## Ionisation energy, band gap and electron affinity of films that contain cadmium

The table lists ionisation energy, band gap and electron affinity for 10 films that contain cadmium. All values were calculated with HSE06@PBE in GPAW. Before these calculations, the structures had been relaxed with r2SCAN.

```
crystal         crystal structure    film  ionisation energy (eV)  band gap (eV)  electron affinity (eV)
CdP2(010)                  Pna2_1   8.2 Å                   5.261           1.30                   3.959
CdHgS2(100)                Pmn2_1  12.7 Å                   6.340           1.92                   4.424
Cd3SeS2(010)                 Imm2  18.8 Å                   6.365           1.92                   4.443
Cd2TeSe(11-20)               P3m1   6.7 Å                   6.080           2.38                   3.705
CdS(10-10)               wurtzite   7.1 Å                   6.608           2.49                   4.122
Zn2CdSeS2(100)              I-4m2   7.9 Å                   6.533           2.81                   3.720
CdZnS2(11-20)                 R3m   5.9 Å                   6.679           3.03                   3.652
MgCd2C3N6(010)               C2/m  10.3 Å                   5.742           3.39                   2.356
CdHClO(11-20)              P6_3mc   3.7 Å                   8.757           5.05                   3.703
CdF2(111)                fluorite  12.5 Å                   9.904           5.21                   4.689
```

For CdF2(111), the band gap is 5.21 eV. No other crystal in the table reaches this value. At the other end, CdP2(010) has the smallest band gap, 1.30 eV. In this table, a larger band gap tends to go with a higher ionisation energy. The tendency has exceptions. Compare MgCd2C3N6(010) with Cd3SeS2(010). The band gap is 3.39 eV for MgCd2C3N6(010) and 1.92 eV for Cd3SeS2(010), so it is larger for MgCd2C3N6(010). The ionisation energy is 5.742 eV for MgCd2C3N6(010) and 6.365 eV for Cd3SeS2(010), which is lower for MgCd2C3N6(010).